### Crystals that contain gallium: band gap and effective hole mass

GPAW 26.7.0 calculations at the PW91 level were carried out for 13 crystals that contain gallium, and the resulting band gap and effective hole mass are tabulated below. Structural relaxation was carried out in advance with PBEsol.

```
crystal        structure  band gap (eV)  hole mass (mₑ)
GaIn3P4            P-43m            0.8            0.15
Al3Ga2InP6            Cm            1.5            0.28
Al4Ga2Sb3As2P         Pm            0.4            0.16
AlGaCdS4             I-4            2.5            0.50
Al5GaN6             P31m            3.8            0.65
Al4Ga2Sb3As3          Pm            0.5            0.14
Al4Ga2Sb3AsP2         Pm            0.4            0.18
Ga2O3             P3_121            1.8            3.16
Sc2Al2GaInN6          P1            2.1            0.63
Al3GaIn2P6            Cm            1.5            0.26
Al2GaInSbAs3        Amm2            0.5            0.12
NaLiGa2Te4         P-42c            0.9            0.41
AlGa2N3             Imm2            2.6            0.48
```

Where the band gap is larger, the effective hole mass is, as a rule, larger too. Against this trend, the effective hole mass of AlGa2N3 (0.48 mₑ) is smaller than that of Ga2O3 (3.16 mₑ), even though the band gap of AlGa2N3 (2.6 eV) is larger than that of Ga2O3 (1.8 eV). The effective hole mass ranges from 0.12 mₑ for Al2GaInSbAs3 to 3.16 mₑ for Ga2O3. A mean effective hole mass of 0.34 mₑ is found for the 10 crystals that contain aluminium, compared with 1.24 mₑ for the remainder.